This table gives electron affinity, ionisation energy and minimum direct gap for 12 films with (110) faces. They were computed in GPAW at the HSE06@PBE level. Before these calculations, all structures had been relaxed with r2SCAN.

| crystal | crystal structure | film | electron affinity (eV) | ionisation energy (eV) | minimum direct gap (eV) |
|---|---|---|---|---|---|
| SrCl2(110) | fluorite | 7.3 Å | 1.37 | 6.95 | 5.59 |
| HfO2(110) | I4_1/amd | 7.0 Å | 2.05 | 7.14 | 5.09 |
| Cs2IBr(110) | P4/mmm | 9.3 Å | 1.28 | 5.78 | 4.50 |
| NaNO2(110) | Imm2 | 15.2 Å | 2.63 | 6.99 | 4.42 |
| AlN(110) | zinc blende | 10.8 Å | 2.59 | 6.47 | 4.11 |
| SiC(110) | zinc blende | 6.2 Å, H-capped | 2.31 | 5.77 | 3.46 |
| C(110) | diamond | 5.0 Å, H-capped | 0.89 | 4.07 | 3.19 |
| SiGe(110) | zinc blende | 3.9 Å, H-capped | 2.50 | 5.36 | 2.86 |
| SnS2(110) | I-42d | 13.6 Å | 4.66 | 7.27 | 2.62 |
| BN(110) | zinc blende | 3.8 Å | 5.21 | 7.15 | 2.17 |
| MgTe2(110) | Pa-3 | 7.4 Å | 3.57 | 5.20 | 1.65 |
| Cs2Te3(110) | Cmc2_1 | 13.7 Å | 2.97 | 4.43 | 1.46 |

The electron affinity and the minimum direct gap tend to move in opposite directions: a larger electron affinity usually goes with a smaller minimum direct gap. HfO2(110) and C(110) go against this tendency. The electron affinity of HfO2(110) is larger (2.05 eV against 0.89 eV), yet its minimum direct gap is larger: 5.09 eV against 3.19 eV. The largest minimum direct gap in the table belongs to SrCl2(110), at 5.59 eV, and the smallest to Cs2Te3(110), at 1.46 eV.